**Distance to the site's neighbours and change in volume per atom of sodium-doped crystals**

We use UPET with PET-OMat-S+D3(BJ) to calculate the distance to the site's neighbours and change in volume per atom of 20 sodium-doped crystals. The table shows the results.

| crystal | crystal structure | defect | mean distance to neighbours (Å) | change in volume (%) |
|---|---|---|---|---|
| Li7TaO6 | R3 | Na-doped, cell of 28 atoms | 2.1813 | 3.6 |
| LiAlO2 | P4_12_12 | Na-doped, cell of 32 atoms | 2.1912 | 2.9 |
| SiC | P6_3mc | Na-doped, cell of 32 atoms | 2.2082 | 2.7 |
| LiHF2 | R-3m | Na-doped, cell of 64 atoms | 2.2180 | 2.3 |
| LiTaO3 | R3c | Na-doped, cell of 40 atoms | 2.3168 | 2.1 |
| AlN | wurtzite | Na-doped, cell of 48 atoms | 2.1734 | 2.0 |
| MgSnO3 | R-3 | Na-doped, cell of 40 atoms | 2.2829 | 2.0 |
| GaN | wurtzite | Na-doped, cell of 36 atoms | 2.2137 | 1.9 |
| MoSe2 | P6_3/mmc | Na-doped, cell of 24 atoms | 2.6814 | 1.6 |
| MgTe | wurtzite | Na-doped, cell of 36 atoms | 2.9287 | 1.0 |
| Mg2IBr3 | P3m1 | Na-doped, cell of 24 atoms | 2.8342 | 0.7 |
| MoS2 | P6_3/mmc | Na-doped, cell of 54 atoms | 2.5653 | 0.6 |
| InAs | zinc blende | Na-doped, cell of 32 atoms | 2.7109 | 0.4 |
| Ca2Nb2O7 | Fd-3m | Na-doped, cell of 44 atoms | 2.3912 | 0.4 |
| InN | wurtzite | Na-doped, cell of 48 atoms | 2.3037 | 0.3 |
| InCdAgSe3 | Cm | Na-doped, cell of 36 atoms | 2.7393 | 0.2 |
| InSe | R3m | Na-doped, cell of 28 atoms | 2.8982 | -0.4 |
| Sr3Sc2O6 | I4/mmm | Na-doped, cell of 33 atoms | 2.6454 | -0.7 |
| KMgF3 | cubic perovskite | Na-doped, cell of 35 atoms | 2.7976 | -1.0 |
| BaCuSi2P3 | P2_1/m | Na-doped, cell of 42 atoms | 3.2447 | -1.2 |

Crystals with a larger distance to the site's neighbours tend to have a smaller change in volume per atom. Na-doped MgTe does not follow this trend. Its distance to the site's neighbours is larger than that of Na-doped Sr3Sc2O6 (2.9287 Å against 2.6454 Å), but its change in volume per atom is larger (1.0 % against -0.7 %). The change in volume per atom ranges from -1.2 % for Na-doped BaCuSi2P3 up to 3.6 % for Na-doped Li7TaO6.